The table lists 8 crystals that contain cobalt with their formation energy and density of states near the Fermi level. All values were calculated with SOGGA in VASP.

| crystal | structure | formation energy (eV/atom) | DOS within 0.2 eV of the Fermi level (states/eV per atom) |
|---|---|---|---|
| TaCo5 | C2/m | -0.080 | 1.1 |
| NbCo6Mo | P4/mmm | -0.081 | 1.0 |
| CoSn | NiAs type | -0.095 | 1.0 |
| CoCu2GeSe4 | I-42m | -0.144 | 0.6 |
| Al4CoNi2Cu | Pmmm | -0.543 | 0.5 |
| Al4GaCo5 | P4/mmm | -0.574 | 0.5 |
| CdCoO2 | P4/nmm | -0.688 | 0.8 |
| Al4CoNi2Ir | Pmmm | -0.705 | 0.5 |

Crystals with a higher density of states near the Fermi level mostly have a higher formation energy as well. CdCoO2 and Al4CoNi2Cu break the tendency. With 0.8 states/eV per atom, CdCoO2 has a higher density of states near the Fermi level than Al4CoNi2Cu, which has 0.5 states/eV per atom. Yet the formation energy of CdCoO2, -0.688 eV/atom, is lower than that of Al4CoNi2Cu, -0.543 eV/atom.